# Calculated substitution energy, distance to the site's neighbours and change in volume per atom for point defects in crystals that contain oxygen

The table below lists the substitution energy, distance to the site's neighbours and change in volume per atom of 11 point defects in crystals that contain oxygen, which I calculated with SevenNet-l3i5 in SevenNet.

| crystal | crystal structure | defect | substitution energy (eV) | mean distance to neighbours (Å) | change in volume (%) |
|---|---|---|---|---|---|
| Ba2TiTaO6 | P4/mmm | F-doped, cell of 30 atoms | -0.205 | 2.24 | 0.9 |
| LiTiO2 | I4_1/amd | Zr-doped, cell of 32 atoms | 0.183 | 2.13 | 3.4 |
| HfO2 | P4_2/nmc | Zr-doped, cell of 24 atoms | 0.598 | 2.10 | 0.6 |
| Ag2O | Pn-3m | P-doped, cell of 24 atoms | 1.269 | 2.34 | 5.3 |
| Ca2SiCO6 | R32 | Mg-doped, cell of 40 atoms | 1.468 | 2.20 | -3.0 |
| NaLiN2O6 | R-3 | Cd-doped, cell of 40 atoms | 1.910 | 2.31 | 2.0 |
| Al2O3 | R-3c | Si-doped, cell of 40 atoms | 3.283 | 1.86 | 0.1 |
| Mg3CdO4 | P4/mmm | Cl-doped, −1% biaxial strain in the (001) plane, cell of 32 atoms | 3.825 | 2.49 | 9.3 |
| Y2O3 | Ia-3 | Mg-doped, cell of 40 atoms | 4.571 | 2.25 | -1.1 |
| BaSrTi2O6 | P4mm | N-doped, cell of 30 atoms | 4.937 | 1.94 | 0.1 |
| ZrSiO4 | I4_1/a | S-doped, cell of 24 atoms | 5.202 | 2.20 | 4.8 |

Set side by side, the substitution energies and changes in volume per atom of these crystals show no clear pattern. The substitution energy ranges from -0.205 eV for F-doped Ba2TiTaO6 to 5.202 eV for S-doped ZrSiO4. All defects here are neutral. Energies refer to atoms exchanged with the pure elements.